The table lists 11 films with (100) faces with their surface energy, minimum direct gap and mean nearest-neighbour distance. We calculate all values with PBE in VASP.

```
crystal           crystal structure    film  surface energy (J/m²)  minimum direct gap (eV)  mean nearest-neighbour distance (Å)
Sr4Bi2O(100)                 I4/mmm  10.1 Å                    0.7                    0.156                                2.888
Te5Se(100)                       P2  17.4 Å                    0.4                    0.607                                2.749
AlGa2Sb3(100)                  Imm2   8.8 Å                    0.5                    0.835                                2.681
ZnO(100)                   P4_2/mnm  11.2 Å                    0.6                    0.988                                1.931
Al3SbAs2(100)                 I-4m2   8.3 Å                    0.6                    1.237                                2.502
Al2GaIn2Sb5(100)               Imm2   4.5 Å                    0.4                    1.278                                2.689
Sc4InN5(100)                   I4/m  14.4 Å                    1.5                    1.293                                2.169
Mg4ZnS5(100)                   C2/m  21.2 Å                    1.1                    1.336                                2.487
Ga2AsP(100)                    C2/m   6.6 Å                    0.6                    1.583                                2.364
B3AsN2(100)                    Imm2   8.6 Å                    0.1                    1.698                                1.630
Al2O3(100)                     C2/m  11.6 Å                    0.6                    4.423                                1.800
```

At the top of the minimum direct gap scale stands Al2O3(100), with 4.423 eV. At the bottom stands Sr4Bi2O(100), with 0.156 eV. Crystals with a larger mean nearest-neighbour distance mostly have a smaller minimum direct gap. An exception is Mg4ZnS5(100) against ZnO(100). Its mean nearest-neighbour distance is larger (2.487 Å against 1.931 Å), yet its minimum direct gap is larger (1.336 eV against 0.988 eV).